**Calculated density and volume per atom for crystals that contain ruthenium**

For 10 crystals that contain ruthenium, density and volume per atom were calculated with PBE in VASP and are given in the table.

| crystal | structure | density (g/cm³) | volume per atom (Å³) |
|---|---|---|---|
| MgRuSb2 | R3m | 6.06 | 25.25 |
| La2AlRu3 | R-3m | 8.74 | 19.26 |
| IrRuSi4 | P4/mmm | 7.28 | 15.42 |
| CoPtRu2Si8 | R-3m | 6.34 | 14.86 |
| NiIrRuSi6 | I4mm | 6.52 | 14.73 |
| TiTaAl2Ru4 | P4/mmm | 9.88 | 14.44 |
| Sc2Pd3Ru3C2 | P-4m2 | 8.70 | 14.05 |
| HfRuPb2O6 | Fm-3m | 9.86 | 13.30 |
| FeRu | R-3m | 10.22 | 12.74 |
| TiNb2RuO8 | P2/m | 5.61 | 11.42 |

The largest volume per atom was found for MgRuSb2, at 25.25 Å³. The smallest volume per atom was that of TiNb2RuO8, at 11.42 Å³. Sorting by volume per atom gave no clear order in density. Mean atomic mass (u) divided by volume per atom (Å³), times 1.6605, gave the density in g/cm³.